With GPAW 26.7.0, the band gap and surface energy were computed at the PBEsol level for 12 films that contain gallium, which are collected in the following table.

```
crystal	crystal structure	film	band gap (eV)	surface energy (J/m²)
AgGaS2(110)	I-42d	16.0 Å	1.42	0.482
GaInS3(10-10)	R32	7.3 Å	1.38	0.240
Ga2AsCl(100)	Pmn2_1	4.0 Å	1.17	0.253
NaGaTe2(101)	I4/mcm	7.8 Å	1.12	0.410
Ga3Sb2As(100)	Imm2	4.2 Å	1.10	0.487
AlGa2Sb2As(010)	Imm2	4.2 Å	1.07	0.514
GaP(110)	zinc blende	15.6 Å	1.04	0.870
SrGaSiH(11-20)	P3m1	4.2 Å	0.54	0.920
GaIn3Te4(100)	I-42m	4.1 Å	0.47	0.259
TaGaAs(001)	C2	18.0 Å	0.00	1.756
Li2GaAu(110)	F-43m	4.4 Å	0.00	0.810
Nb2GaRh(110)	Pmmm	9.3 Å	0.00	2.004
```

At the upper end of the range of surface energy lies Nb2GaRh(110) with 2.004 J/m². At the lower end lies GaInS3(10-10) with 0.240 J/m². For most crystals in the table, a higher surface energy is accompanied by a smaller band gap. One deviation is found for Ga3Sb2As(100) and GaIn3Te4(100). The surface energy is 0.487 J/m² for Ga3Sb2As(100) and 0.259 J/m² for GaIn3Te4(100), while the band gap is 1.10 eV and 0.47 eV, so the band gap of Ga3Sb2As(100) is larger despite its higher surface energy.